For 8 crystals that contain carbon we have calculated the mean nearest-neighbour distance and density of states near the Fermi level with PBE, and the runs were done in VASP. The results are tabulated below. Mean atomic masses are worked out from the formulae alone and are not part of the computed results.

| crystal | mean atomic mass (u) | mean nearest-neighbour distance (Å) | DOS within 0.2 eV of the Fermi level (states/eV per atom) |
|---|---|---|---|
| TaSnPbC (P3m1) | 129.7 | 2.34 | 0.612 |
| Ti2MoSi2C5 (R3m) | 30.8 | 1.95 | 0.358 |
| Nb4SiCN2 (C2/m) | 55.0 | 2.20 | 0.382 |
| Hf2NbMo2C5 (I4/mmm) | 70.2 | 2.21 | 0.396 |
| Ta4CBr (P4mm) | 136.0 | 2.51 | 0.750 |
| Zr4ZnAlC2 (P-6m2) | 60.2 | 2.48 | 0.654 |
| Cd2Co3Ni3C2 (Pmmm) | 60.2 | 2.07 | 0.689 |
| Hf2Ti3C5 (R-3m) | 56.1 | 2.23 | 0.156 |

Density of states near the Fermi level runs from 0.156 states/eV per atom for Hf2Ti3C5 up to 0.750 states/eV per atom for Ta4CBr. Where the density of states near the Fermi level is higher, the mean atomic mass is mostly higher as well, though not in every case. It does not hold for Cd2Co3Ni3C2 against TaSnPbC: density of states near the Fermi level 0.689 states/eV per atom against 0.612 states/eV per atom, but mean atomic mass 60.2 u against 129.7 u, so the mean atomic mass of Cd2Co3Ni3C2 is lower.